For this exercise I calculated the surface energy relative to the bulk and H2, electron affinity and minimum direct gap of 7 films with (010) faces that contain germanium with PBE, running Quantum ESPRESSO 7.5, and collected the results in the table below.

<table>
<tr><th>crystal</th><th>crystal structure</th><th>film</th><th>surface energy against bulk and H2 (J/m²)</th><th>electron affinity (eV)</th><th>minimum direct gap (eV)</th></tr>
<tr><td>SiGe(010)</td><td>Pmm2</td><td>21.8 Å, H-capped</td><td>0.2</td><td>3.687</td><td>0.88</td></tr>
<tr><td>GeSn(010)</td><td>Imm2</td><td>6.6 Å, H-capped</td><td>0.4</td><td>3.832</td><td>0.94</td></tr>
<tr><td>Si7Ge(010)</td><td>Cmm2</td><td>14.2 Å, H-capped</td><td>0.4</td><td>3.950</td><td>0.70</td></tr>
<tr><td>Si2GeSn3(010)</td><td>Imm2</td><td>4.3 Å, H-capped</td><td>0.3</td><td>3.901</td><td>0.60</td></tr>
<tr><td>SiGe5(010)</td><td>Imm2</td><td>18.2 Å, H-capped</td><td>0.3</td><td>3.898</td><td>0.78</td></tr>
<tr><td>Ge2Sn(010)</td><td>Imm2</td><td>6.4 Å, H-capped</td><td>0.4</td><td>3.987</td><td>0.73</td></tr>
<tr><td>Si3Ge(010)</td><td>Imm2</td><td>19.3 Å, H-capped</td><td>0.2</td><td>3.969</td><td>0.57</td></tr>
</table>

The minimum direct gap ranges from 0.57 eV for Si3Ge(010) up to 0.94 eV for GeSn(010). On the whole, minimum direct gap falls as electron affinity rises in this table, though not in every case. There are exceptions, such as Ge2Sn(010) and Si2GeSn3(010): Ge2Sn(010) has the larger electron affinity (3.987 eV against 3.901 eV), yet its minimum direct gap is larger (0.73 eV against 0.60 eV).